I calculated the band gap and formation energy of 9 crystals of space group Cmc2_1 with HSE06, using VASP, and collected the results in the following table. Unlike the other columns, the mean atomic mass did not come from the calculations, since it follows from the formula alone.

| crystal | band gap (eV) | mean atomic mass (u) | formation energy (eV/atom) |
|---|---|---|---|
| Si3GeC2 | 1.861 | 30.2 | 0.066 |
| Ag2SiTe3 | 1.314 | 104.4 | -0.167 |
| Ag2SnTe2Se | 0.632 | 111.4 | -0.249 |
| Cu2SiS3 | 2.519 | 41.9 | -0.571 |
| TaZn2N3 | 3.587 | 59.0 | -0.605 |
| Sr2MgSb2 | 1.405 | 88.6 | -1.062 |
| Sr2ZnAsP | 1.244 | 69.3 | -1.068 |
| Zn2GaNO2 | 2.609 | 41.1 | -1.225 |
| BaMgF4 | 9.151 | 39.6 | -3.887 |

When the crystals were compared, those with a larger band gap mostly had a lower mean atomic mass. The trend was broken by TaZn2N3 and Si3GeC2: although the band gap of TaZn2N3 (3.587 eV) was larger than that of Si3GeC2 (1.861 eV), its mean atomic mass (59.0 u) was higher than that of Si3GeC2 (30.2 u). The band gap ranged from 0.632 eV for Ag2SnTe2Se to 9.151 eV for BaMgF4.